### Computed minimum optical phonon frequency, Young's modulus and bulk modulus for a set of crystals of space group Amm2

The table below lists the minimum optical phonon frequency, Young's modulus and bulk modulus of 11 crystals of space group Amm2. All values were calculated with PET-OMat-S using UPET.

| crystal | min. optical phonon at Γ (cm⁻¹) | Young's modulus (GPa) | bulk modulus (GPa) |
|---|---|---|---|
| VWB2 | 218.73 | 506 | 294.72 |
| TaNb2P3 | 102.54 | 299 | 191.07 |
| Ni5IrWMo | 101.09 | 257 | 245.15 |
| RuWO5 | 99.36 | 225 | 186.40 |
| MnFeNi9Pd | 97.20 | 222 | 182.45 |
| TaMnFe | 69.38 | 212 | 202.63 |
| FeCo9 | 85.08 | 209 | 103.71 |
| ZrTa7Si8 | 48.15 | 163 | 163.14 |
| ZrTiCr2Fe2 | 99.84 | 147 | 145.76 |
| Co5AuSn2 | 50.96 | 116 | 138.61 |
| Ga2In2SbP3 | 36.95 | 76 | 55.68 |

Among the crystals in the table, VWB2 has the highest bulk modulus (294.72 GPa), and Ga2In2SbP3 has the lowest bulk modulus (55.68 GPa). There is a tendency in the table for the bulk modulus to be higher where the Young's modulus is higher. We should not read too much into this tendency. For RuWO5 the Young's modulus is 225 GPa and for TaMnFe it is 212 GPa, so RuWO5 has the higher Young's modulus. Its bulk modulus, however, is lower, at 186.40 GPa against 202.63 GPa. The tendency does not hold for FeCo9 and ZrTiCr2Fe2 either. Of the two, FeCo9 has the higher Young's modulus, 209 GPa against 147 GPa for ZrTiCr2Fe2, while its bulk modulus, 103.71 GPa, is lower than the 145.76 GPa found for ZrTiCr2Fe2. The 3 crystals that contain tungsten have a mean bulk modulus of 242.09 GPa, while the others average 147.88 GPa.

The calculations describe each crystal as if it existed, but they do not show that it can be made, and some of these crystals exist only on paper.